### Calculated volume per atom and band gap for crystals that contain oxygen

For 19 crystals that contain oxygen we have calculated the volume per atom and band gap with PBEsol, using the unnamed plane-wave code, and the results are collected in the following table.

\begin{tabular}{lrrr}
\hline
crystal & structure & volume per atom (Å³) & band gap (eV) \\
\hline
TiPbTeO2 & I4mm & 17.245 & 0.00 \\
SrSbO3 & cubic perovskite & 14.519 & 0.00 \\
Sr3ZrTiRuO9 & P3m1 & 12.521 & 0.00 \\
Si2GeSnO8 & P3m1 & 20.387 & 2.61 \\
IrO2 & fluorite & 9.778 & 0.00 \\
HfTa3Se7O & Pmm2 & 22.502 & 0.00 \\
HfSiGe2O8 & Cmm2 & 9.795 & 2.25 \\
PbO2 & Pbcn & 13.717 & 0.00 \\
ZrHf3O8 & I-42m & 10.988 & 4.39 \\
Ba2HfO4 & I4/mmm & 16.378 & 3.36 \\
TiNbO4 & Pc & 11.057 & 0.00 \\
MgCdO2 & P3m1 & 13.955 & 0.77 \\
GeSnO2 & R-3m & 14.386 & 0.00 \\
PbTiO3 & I4/mcm & 12.034 & 1.50 \\
Sr2TiMoO6 & I4/m & 12.049 & 0.00 \\
Ba2SrO3 & Cmcm & 18.747 & 2.57 \\
SrRu2PbO6 & I-42m & 11.976 & 0.00 \\
La2MgSiO6 & R-3 & 10.942 & 4.00 \\
Al2CuO4 & spinel & 9.416 & 0.00 \\
\hline
\end{tabular}

In this table, the volume per atom and the band gap show no clear relation to each other. The volume per atom is largest for HfTa3Se7O, where it reaches 22.502 Å³, and smallest for Al2CuO4, where it comes to 9.416 Å³. Compare TiNbO4 with La2MgSiO6: their volume per atom is almost the same, 11.057 Å³ against 10.942 Å³, while their band gap stands well apart, 0.00 eV against 4.00 eV.